# Calculated mean nearest-neighbour distance, maximum zone-centre phonon frequency without LO shift and band gap for crystals that contain gallium

I calculated the mean nearest-neighbour distance, maximum zone-centre phonon frequency without LO shift and band gap of 17 crystals that contain gallium with LDA, using VASP 6.6.1, and the table lists the results. Not all of these crystals need be possible to make, and calculations of this kind cannot settle the question. Some exist only on paper.

```
crystal        structure  mean nearest-neighbour distance (Å)  max. phonon at Γ, no LO shift (cm⁻¹)  band gap (eV)
AlGaO3               R32                                 1.88                                719.78          4.327
GaAgO2              P3m1                                 1.92                                739.73          0.000
Al5GaN6           P4/mmm                                 2.00                                831.35          2.758
Ga2BP3                Cc                                 2.09                                692.42          0.957
La2ScGaO6         P4/mmm                                 2.09                                768.47          2.810
GaB2SbAs2           P3m1                                 2.18                                644.28          0.185
GaBSbAs             P3m1                                 2.24                                723.54          0.000
AlGa3SbP3           Pmm2                                 2.39                                419.79          0.653
GaNiAs      half-Heusler                                 2.43                                205.35          0.000
Al5GaSb3P3            Cm                                 2.43                                421.99          0.000
GaAl3As4              Cm                                 2.44                                379.98          1.016
GaIn2As3           I-4m2                                 2.53                                243.73          0.000
GaInBiAs            P3m1                                 2.55                                239.72          0.000
GaInTeSe           P-6m2                                 2.61                                277.71          0.000
GaPt2              P-62m                                 2.61                                219.67          0.000
GaAuTe2             P3m1                                 2.64                                209.20          0.000
GaIn2Sb3           I-4m2                                 2.72                                204.51          0.000
```

A larger mean nearest-neighbour distance mostly goes with a lower maximum zone-centre phonon frequency without LO shift in this table. Compare GaInTeSe and GaNiAs. Although the mean nearest-neighbour distance of GaInTeSe (2.61 Å) is larger than that of GaNiAs (2.43 Å), the maximum zone-centre phonon frequency without LO shift of GaInTeSe (277.71 cm⁻¹) is higher than that of GaNiAs (205.35 cm⁻¹). The maximum zone-centre phonon frequency without LO shift ranges from 204.51 cm⁻¹ for GaIn2Sb3 to 831.35 cm⁻¹ for Al5GaN6. Averaged over the 3 crystals that contain oxygen, the maximum zone-centre phonon frequency without LO shift comes to 742.66 cm⁻¹, against 408.09 cm⁻¹ for the rest.